### Computed density and volume per atom for crystals of four elements

For 15 crystals of four elements, the density and volume per atom have been calculated with TPSS, using VASP. The results are collected in the table below. It should be stated that the mean atomic mass follows from the formula alone and is not a calculated quantity.

```
crystal,structure,density (g/cm³),mean atomic mass (u),volume per atom (Å³)
ZrHf2CN,R3m,10.7,95,14.7
TaNb2CO2,Cm,9.9,68,11.4
HfTiPb2O6,Fm-3m,9.3,74,13.1
Ba2AlOsO6,Fm-3m,7.8,59,12.5
Ba2TaAsO6,Fm-3m,7.2,63,14.4
Ba2TiPbO6,Amm2,7.0,63,14.8
Sr2HfGeO6,Fm-3m,6.9,52,12.6
Ti2Nb2CN3,Cmmm,6.6,42,10.5
TiNbCrN3,Imm2,6.6,39,9.9
Sr2MgTeO6,Fm-3m,5.6,42,12.6
Sr3Ti2SnO9,P4/mmm,5.4,41,12.7
BaCaZr2O6,Amm2,5.2,46,14.6
Sr2ZrTiO6,Fm-3m,5.2,41,13.2
AlGa2As2N,I-4m2,4.9,55,18.7
Cs2SrV4O12,P4/mmm,3.4,39,19.2
```

- In general, the higher the mean atomic mass, the higher the density, with some exceptions.
- This does not hold for AlGa2As2N and TiNbCrN3. The mean atomic mass is 55 u for AlGa2As2N and 39 u for TiNbCrN3, while the density is 4.9 g/cm³ and 6.6 g/cm³, so the density of AlGa2As2N is lower.
- Since density is the mean atomic mass divided by the volume per atom, the larger volume per atom of AlGa2As2N (18.7 Å³, against 9.9 Å³ for TiNbCrN3) more than offsets its heavier atoms and makes it the less dense crystal.
- A distinction can be drawn between the 3 crystals that contain carbon, with a mean density of 9.1 g/cm³, and the rest, with 6.2 g/cm³.
- Among all entries, the density is highest for ZrHf2CN, with 10.7 g/cm³, and lowest for Cs2SrV4O12, with 3.4 g/cm³.

Whether every one of these crystals can be prepared is not shown by calculations of this kind, and some exist only on paper.